This section collects lattice parameter a and density for 10 crystals of space group I4/mmm that contain iridium. The values are results of PET-MAD-S 1.6 calculations carried out with UPET. The mean atomic mass requires no calculation of the crystal. It is obtained from the formula alone.

| crystal | a (Å) | mean atomic mass (u) | density (g/cm³) |
|---|---|---|---|
| IrRe3 | 3.8831 | 187.71 | 21.48 |
| RhIr3 | 3.8411 | 169.89 | 19.96 |
| PdIr2 | 2.7326 | 163.62 | 18.82 |
| VIr3 | 3.8249 | 156.90 | 18.71 |
| Rh2IrSn | 3.9614 | 129.19 | 14.19 |
| BaIr2Bi2 | 4.3222 | 187.95 | 11.67 |
| BaIr2B2 | 3.9356 | 108.68 | 10.16 |
| BaIr2P2 | 3.9669 | 116.74 | 9.66 |
| Ba2IrO4 | 4.0095 | 75.84 | 8.22 |
| Sr2IrO4 | 3.9117 | 61.64 | 7.40 |

At the upper end of the density column stands IrRe3 with 21.48 g/cm³. At the lower end stands Sr2IrO4 with 7.40 g/cm³. The mean atomic mass and the density tend to rise together: a higher mean atomic mass usually comes with a higher density. Against this trend, BaIr2Bi2 has a higher mean atomic mass than PdIr2 (187.95 u versus 163.62 u), and still the density of BaIr2Bi2 is lower: 11.67 g/cm³ against 18.82 g/cm³. The lower density of BaIr2Bi2 comes entirely from the room its atoms occupy. Its volume per atom is 26.739 Å³, whereas that of PdIr2 is 14.440 Å³, and this more than offsets the heavier atoms of BaIr2Bi2, because density is mean atomic mass divided by volume per atom.